This table gives the transverse speed of sound, mean nearest-neighbour distance, density and shear modulus for 14 crystals that contain tin. The values come from calculations with PET-MAD-S 1.6, done in UPET.

```
crystal,transverse speed of sound (km/s),mean nearest-neighbour distance (Å),density (g/cm³),shear modulus (GPa)
MgSnAsP (I2_12_12_1),2.47,2.56,3.9,23.9
Ge3SnF8 (C2),1.28,1.90,4.1,6.7
BeCdSn2P4 (I-4),2.91,2.34,4.4,37.5
Si3Ge2Sn3 (Cm),2.56,2.52,4.6,30.3
Sr2AlInSn2 (P6_3mc),2.20,3.01,5.1,24.6
GeSnTeS (Cm),1.69,2.60,5.3,15.0
NaLiSn4As4 (P2/m),1.87,2.74,5.4,18.9
Si8Ge6SnPb5 (Pm),2.28,2.51,5.6,29.3
SnPb2S4 (Ama2),1.34,2.54,5.8,10.4
Ge3Sn5C2 (Cm),2.22,2.32,6.1,29.9
Ge4Sn3Te7 (C2/m),2.08,2.99,6.3,27.0
CuAgHgSnSe4 (I-4),1.60,2.49,6.3,16.2
AuSn3 (Cu3Au type),1.01,3.23,9.6,9.9
CuAu2Sn3 (C2/m),1.54,2.71,10.5,24.9
```

At the top of the range in transverse speed of sound stands BeCdSn2P4, with 2.91 km/s. At the bottom stands AuSn3, with 1.01 km/s. In most cases, a higher shear modulus goes with a higher transverse speed of sound. Compare Ge4Sn3Te7 with MgSnAsP. The shear modulus is higher for Ge4Sn3Te7 (27.0 GPa) than for MgSnAsP (23.9 GPa). Still, the transverse speed of sound of Ge4Sn3Te7 is lower, at 2.08 km/s against 2.47 km/s. CuAu2Sn3 and NaLiSn4As4 also depart from the trend. With 24.9 GPa, CuAu2Sn3 has a higher shear modulus than NaLiSn4As4, which has 18.9 GPa. The transverse speed of sound of CuAu2Sn3 (1.54 km/s) is still lower than the transverse speed of sound of NaLiSn4As4 (1.87 km/s).